VASP was used with r2SCAN for all entries. The table holds refractive index at 193 nm, band gap, reflectance at 589 nm and onset of strong absorption. It covers 6 crystals that contain oxygen.

```
crystal             refractive index at 193 nm  band gap (eV)  reflectance at 589 nm (%)  onset of absorption above 10 per μm (eV)
Ti3Bi4O12 (I4/mmm)                         2.6            2.0                       22.5                                       3.5
TaAlPb2O6 (P4/mmm)                         2.3            1.9                       19.4                                       3.8
BaO (NiAs type)                            2.3            2.9                       13.3                                       4.1
Mg4ZnSnO6 (P-3m1)                          2.1            0.5                        9.3                                       1.0
Zn2GeO4 (I-42d)                            2.0            2.5                       10.5                                       4.0
MgSiO3 (R-3)                               1.9            7.1                        6.9                                       7.9
```

The top value of the band gap belongs to MgSiO3: 7.1 eV. The bottom value belongs to Mg4ZnSnO6: 0.5 eV. There is a trend here. Where the onset of strong absorption is higher, the band gap is mostly larger as well. Not every pair fits. TaAlPb2O6 has the higher onset of strong absorption, 3.8 eV compared with 3.5 eV for Ti3Bi4O12. Its band gap, 1.9 eV, is smaller than the 2.0 eV of Ti3Bi4O12.